All values in the following table come from PBE calculations in GPAW 26.7.0 and give the density, formation energy and volume per atom of 10 crystals that contain hafnium.

| crystal | structure | density (g/cm³) | formation energy (eV/atom) | volume per atom (Å³) |
|---|---|---|---|---|
| HfTaNbC3 | P-3m1 | 11.61 | -0.7790 | 11.64 |
| Sr2ZrHfS6 | P-3m1 | 4.23 | -1.6802 | 25.02 |
| Hf5Si3 | P6_3/mcm | 10.88 | -0.7412 | 18.63 |
| Hf2NbN3 | P-3m1 | 11.91 | -1.4612 | 11.43 |
| Hf2V | P-3m1 | 11.39 | 0.1801 | 19.82 |
| Hf2TiC2N | I4mm | 10.52 | -1.2039 | 11.65 |
| HfGe3Sn4 | P3m1 | 5.77 | 0.2387 | 31.34 |
| Cs2BaHfS4 | P-3m1 | 4.73 | -1.2931 | 31.14 |
| HfTi3S8 | Cmmm | 3.88 | -1.2435 | 20.64 |
| Hf2TaNbC4 | P4/mmm | 11.88 | -0.8210 | 11.86 |

Knowing the formation energy of a crystal here does not tell you much about its density, since the two are not related in any obvious way.